## Calculated density and mean nearest-neighbour distance of crystals of two elements

Calculations with PBEsol in VASP gave the density and mean nearest-neighbour distance of the 11 crystals of two elements in this table. The mean atomic mass needs no calculation of the crystal. The formula gives it.

| crystal | structure | density (g/cm³) | mean atomic mass (u) | mean nearest-neighbour distance (Å) |
|---|---|---|---|---|
| La5Sb3 | P6_3/mcm | 6.97 | 132.5 | 3.2164 |
| BiSb | R3m | 8.51 | 165.4 | 3.0038 |
| HfTi | P-3m1 | 9.80 | 113.2 | 2.8871 |
| Al3Ge2 | P4/mbm | 4.25 | 45.2 | 2.6902 |
| PtRu2 | R32 | 15.86 | 132.4 | 2.6759 |
| Ir3Ru4 | P3m1 | 17.04 | 140.1 | 2.6360 |
| GaW3 | Pm-3n | 16.99 | 155.3 | 2.5489 |
| Ge7Sn | Amm2 | 5.37 | 78.4 | 2.4791 |
| CrSi2 | P6_422 | 5.17 | 36.1 | 2.4535 |
| TiS | rock salt | 4.51 | 40.0 | 2.4510 |
| MoB2 | R-3m | 7.21 | 39.2 | 1.9302 |

As a tendency, the mean atomic mass is higher where the mean nearest-neighbour distance is larger. The tendency does not hold for HfTi against GaW3. With a mean nearest-neighbour distance of 2.8871 Å against 2.5489 Å, HfTi still has a mean atomic mass of 113.2 u, which is lower than the 155.3 u of GaW3. The mean nearest-neighbour distance ranges from 1.9302 Å for MoB2 to 3.2164 Å for La5Sb3.